The following values of volume per atom, refractive index, entropy at 298 K and band gap for 13 crystals that contain magnesium are calculated, not measured. The calculations used PBEsol as implemented in Quantum ESPRESSO.

| crystal | structure | volume per atom (Å³) | long-wavelength refractive index | entropy at 298 K (J/(K·mol of atoms)) | band gap (eV) |
|---|---|---|---|---|---|
| MgF2 | rutile | 11.0 | 1.43 | 19.47 | 6.88 |
| RbMgF3 | cubic perovskite | 13.4 | 1.50 | 25.61 | 7.13 |
| MgO | wurtzite | 11.9 | 1.75 | 15.27 | 3.38 |
| Ca2MgC3N6 | C2/m | 13.0 | 1.86 | 16.68 | 3.59 |
| MgSe | zinc blende | 26.2 | 2.18 | 33.16 | 2.52 |
| MgZnS2 | P-4m2 | 20.8 | 2.25 | 27.79 | 2.56 |
| MgGeN2 | I-42d | 11.8 | 2.27 | 14.76 | 2.59 |
| MgTe | zinc blende | 33.4 | 2.38 | 38.81 | 2.35 |
| MgGeN2 | R-3m | 9.5 | 2.51 | 14.64 | 2.37 |
| MgSe | rock salt | 20.2 | 2.59 | 33.05 | 1.77 |
| MgCdTe2 | P-4m2 | 33.8 | 2.65 | 43.18 | 1.41 |
| LiMgP | half-Heusler | 17.7 | 2.65 | 21.66 | 1.41 |
| SrMg2Sb2 | P-3m1 | 29.5 | 3.20 | 37.54 | 0.88 |

MgCdTe2 has the highest entropy at 298 K in the table, at 43.18 J/(K·mol of atoms), while MgGeN2 (R-3m) has the lowest, at 14.64 J/(K·mol of atoms). There is a broad tendency for the volume per atom and the entropy at 298 K to rise together, with some exceptions. The tendency does not hold for MgO and MgF2. Although MgO has a larger volume per atom (11.9 Å³, against 11.0 Å³ for MgF2), its entropy at 298 K of 15.27 J/(K·mol of atoms) is lower than the 19.47 J/(K·mol of atoms) of MgF2. Crystals that contain nitrogen, of which there are 3, have a mean entropy at 298 K of 15.36 J/(K·mol of atoms). The rest average 29.55 J/(K·mol of atoms).